### Effective hole mass, lattice parameter a, formation energy and minimum direct gap across crystals of space group I-4m2

Below are 7 crystals of space group I-4m2. For each one, the table shows the effective hole mass, lattice parameter a, formation energy and minimum direct gap that come out of our PBE+D3(BJ) calculations in GPAW. A calculation like this does not settle whether all these crystals can be made. Some of them exist only on paper.

| crystal | hole mass (mₑ) | a (Å) | formation energy (eV/atom) | minimum direct gap (eV) |
|---|---|---|---|---|
| Ti2CO2 | 2.906 | 3.28 | −1.746 | 0.9 |
| Ge2CO2 | 0.644 | 3.14 | −0.685 | 1.4 |
| MgHg2SeS2 | 0.158 | 4.21 | −0.642 | 0.3 |
| Al3As2P | 0.277 | 3.96 | −0.465 | 1.8 |
| Al2GaAs2P | 0.226 | 3.97 | −0.424 | 1.4 |
| Al3SbAs2 | 0.215 | 4.13 | −0.278 | 1.2 |
| Hg2PbSeS2 | 0.388 | 4.39 | −0.253 | 0.6 |

Hg2PbSeS2 has the largest lattice parameter a in the table, 4.39 Å, and Ge2CO2 has the smallest, 3.14 Å. The table shows a clear tendency. Crystals whose formation energy is higher mostly have a lattice parameter a that is larger too. Take Al2GaAs2P and MgHg2SeS2. The formation energy of Al2GaAs2P is higher, −0.424 eV/atom against −0.642 eV/atom, but its lattice parameter a, 3.97 Å, is smaller than that of MgHg2SeS2, 4.21 Å.